**Films with (0001) faces: electron affinity, band gap and ionisation energy**

The following table gives the electron affinity, band gap and ionisation energy for 7 films with (0001) faces. Every entry is the result of a PBEsol calculation performed with GPAW.

| crystal | crystal structure | film | electron affinity (eV) | band gap (eV) | ionisation energy (eV) |
|---|---|---|---|---|---|
| Ge(0001) | P6_3/mmc | 9.9 Å, H-capped | 4.1 | 0.18 | 4.302 |
| K3Sb(0001) | P6_3/mmc | 16.0 Å | 1.9 | 0.51 | 2.380 |
| Si3Cl(0001) | – | 10 Å, H-capped, Cl at the surface | 4.9 | 0.60 | 5.468 |
| C(0001) | P6_3/mmc | 12.5 Å, H-capped | 0.8 | 2.39 | 3.160 |
| Y3ScO6(0001) | – | 10 Å, Sc at the surface | 1.8 | 3.24 | 5.013 |
| GeO2(0001) | P3_221 | 19.0 Å | 5.0 | 3.38 | 8.363 |
| Al2O3(0001) | R-3c | 17.4 Å | 1.6 | 4.95 | 6.592 |

On the whole, crystals with a higher ionisation energy also have a larger band gap, although the rule is not without exceptions. Consider Ge(0001) and K3Sb(0001). The ionisation energy is 4.302 eV for Ge(0001) and 2.380 eV for K3Sb(0001), so Ge(0001) has the higher ionisation energy. Its band gap, however, is smaller: 0.18 eV, as against 0.51 eV. The band gap ranges from 0.18 eV for Ge(0001) to 4.95 eV for Al2O3(0001). Among the crystals that contain oxygen, of which there are 3, the band gap averages 3.86 eV, while among the rest it averages 0.92 eV.